All values in the table below are results of calculations with r2SCAN+rVV10 in VASP. They give the gap between filled and empty levels and maximum atomic spin moment of 14 point defects in crystals that contain germanium. The crystal structures had previously been relaxed with PBE.

| crystal | crystal structure | defect | gap between filled and empty levels (eV) | max. spin moment of an atom (μB) |
|---|---|---|---|---|
| HfSiGe2O8 | P2 | Ge vacancy (site 2 of 2), cell of 23 atoms | 0.00 | 0.66 |
| Hf2GeSnO8 | Cmm2 | Hf vacancy (site 2 of 2), cell of 23 atoms | 0.00 | 0.65 |
| Si3GeO8 | P2/m | 12.5% N | 1.42 | 0.60 |
| Hf3GeO8 | P-43m | Hf vacancy, cell of 23 atoms | 0.00 | 0.59 |
| Hf3Ge3N8 | R3 | C-doped, cell of 28 atoms | 1.40 | 0.44 |
| GeO2 | P4_2/mnm | P-doped, cell of 24 atoms | 0.41 | 0.43 |
| Ge3N4 | P31c | C-doped, cell of 28 atoms | 0.96 | 0.42 |
| Si3GeC4 | P-43m | Li-doped, cell of 32 atoms | 0.51 | 0.31 |
| Y2SiGeO7 | Cm | Cl-doped, cell of 33 atoms | 1.28 | 0.30 |
| ZnGeN2 | P3m1 | C-doped, cell of 36 atoms | 0.00 | 0.21 |
| Si5GeN8 | Pm | Bi-doped, cell of 42 atoms | 0.55 | 0.20 |
| Si2GeN4 | Cc | Bi-doped, cell of 28 atoms | 0.32 | 0.19 |
| SiGeO4 | Pnc2 | Ga-doped, cell of 24 atoms | 0.00 | 0.15 |
| SiGe5N8 | I-4 | 10% Bi | 0.00 | 0.14 |

The maximum atomic spin moment ranges from 0.14 μB for SiGe5N8 with 10% Bi to 0.66 μB for the Ge vacancy in HfSiGe2O8. A relation between the maximum atomic spin moment and the gap between filled and empty levels is not apparent from these data.